**Results for crystals that contain hafnium: minimum direct gap and effective electron mass**

Scope: 14 crystals that contain hafnium. Quantities: minimum direct gap and effective electron mass. Method: LAK, run in VASP 6.6.1. The geometries used here come from an earlier relaxation with r2SCAN. The mean atomic mass is given for reference. It comes from the formula, not from the calculations.

| crystal | minimum direct gap (eV) | mean atomic mass (u) | electron mass (mₑ) |
|---|---|---|---|
| HfSi2SnO8 (P2) | 4.56 | 40.1 | 0.5 |
| HfGeO4 (P321) | 4.42 | 52.5 | 0.6 |
| HfSn3O8 (C222) | 3.42 | 55.2 | 0.3 |
| HfWO5 (Pmn2_1) | 1.31 | 63.2 | 0.8 |
| HfTi3O8 (C222) | 2.83 | 37.5 | 0.8 |
| HfNbO4 (C2/m) | 0.65 | 55.9 | 1.5 |
| HfSi2GeO8 (P2) | 4.73 | 36.3 | 0.5 |
| HfO2 (C2/m) | 5.95 | 70.2 | 2.4 |
| KHf2BiO6 (P4/mmm) | 3.43 | 70.1 | 0.5 |
| Hf2Al3C2N3 (Imm2) | 0.75 | 50.4 | 0.4 |
| LaHfNO2 (I2_12_12_1) | 3.39 | 72.7 | 0.7 |
| Zr2HfGeO8 (Amm2) | 3.46 | 46.8 | 0.6 |
| HfGeO4 (P312) | 4.76 | 52.5 | 0.6 |
| ZrHfSi2O8 (P2) | 4.76 | 37.8 | 1.6 |

For these crystals, the minimum direct gap is not a useful indicator of the mean atomic mass. The minimum direct gap of HfSn3O8, 3.42 eV, is close to that of KHf2BiO6, 3.43 eV. Their mean atomic masses differ clearly: 55.2 u against 70.1 u. Averaged over the 3 crystals that contain silicon, the minimum direct gap is 4.68 eV. Over the remaining crystals it is 3.12 eV.

Caveat: these results do not establish that every crystal here can be made. Some exist only on paper.